The density, bulk modulus and volume per atom reported here for 14 crystals of space group Imm2 are calculated values. They were obtained with the unnamed plane-wave code, using PBEsol. The mean atomic mass is given for reference and is derived from the chemical formula alone.

\begin{tabular}{lrrrr}
\hline
crystal & density (g/cm³) & bulk modulus (GPa) & volume per atom (Å³) & mean atomic mass (u) \\
\hline
Ag7AuSn & 11.4 & 115.78 & 17.315 & 119.0 \\
W4Si7Ge & 10.3 & 226.94 & 13.553 & 83.7 \\
Ti3Al3CoIr2Ru3 & 10.0 & 236.36 & 13.447 & 80.9 \\
Ti3Al3Co2IrRu3 & 8.8 & 226.36 & 13.132 & 69.8 \\
Ge3Sn3N8 & 7.0 & 195.56 & 11.612 & 49.0 \\
Ga3Bi2P & 6.7 & 51.27 & 27.268 & 109.7 \\
In5Sb3As2 & 5.7 & 47.03 & 31.916 & 108.9 \\
TiSiGeSnO8 & 5.5 & 232.23 & 9.927 & 32.9 \\
Cd4HgS5 & 5.4 & 61.23 & 24.825 & 81.1 \\
In5SbAs2P2 & 5.3 & 56.39 & 28.223 & 90.8 \\
Al2Ga3Sb4As & 5.0 & 55.34 & 27.512 & 82.5 \\
Si5Ge4C & 4.0 & 92.84 & 18.503 & 44.3 \\
SiC & 3.2 & 199.34 & 10.558 & 20.0 \\
Al5AsP4 & 2.7 & 83.83 & 20.911 & 33.4 \\
\hline
\end{tabular}

Where the volume per atom is larger, the bulk modulus is mostly lower. An exception to this trend is W4Si7Ge: its volume per atom is larger than that of Ge3Sn3N8 (13.553 Å³ vs 11.612 Å³), yet its bulk modulus is higher (226.94 GPa vs 195.56 GPa). Among the crystals in the table, 3 contain antimony. Their mean volume per atom is 29.217 Å³, while that of the others is 16.459 Å³. Of the crystals listed, In5Sb3As2 has the largest volume per atom (31.916 Å³) and TiSiGeSnO8 the smallest volume per atom (9.927 Å³).